Listed below are 9 films that contain tin with their work function and density of states near the Fermi level, all calculated with LDA in VASP. Geometries come from an earlier relaxation with PBE.

```
crystal        crystal structure                             film  work function (eV)  DOS within 0.2 eV of the Fermi level (states/eV per atom)
CoSn(10-10)               P6/mmm                            6.1 Å                 4.6                                                        1.2
GeSnH(10-10)                   –  8 Å, H-capped, H at the surface                 4.5                                                        0.1
ZrSn2(010)                  Fddd                           12.1 Å                 4.6                                                        0.6
Ge3Sn4(001)                 C2/m                           18.5 Å                 4.4                                                        0.5
MnGeSn(100)               P4/nmm                           10.8 Å                 4.6                                                        1.0
NiCuAgSn(110)              F-43m                            8.9 Å                 4.7                                                        0.5
LiNi2Sn(110)             Heusler                            6.4 Å                 4.4                                                        0.6
GaSn(10-10)            NiAs type                            7.6 Å                 4.3                                                        0.6
CuAuSn(001)               I4/mmm                           13.0 Å                 4.8                                                        0.3
```

Sorted by density of states near the Fermi level, the crystals fall in no recognizable order of work function.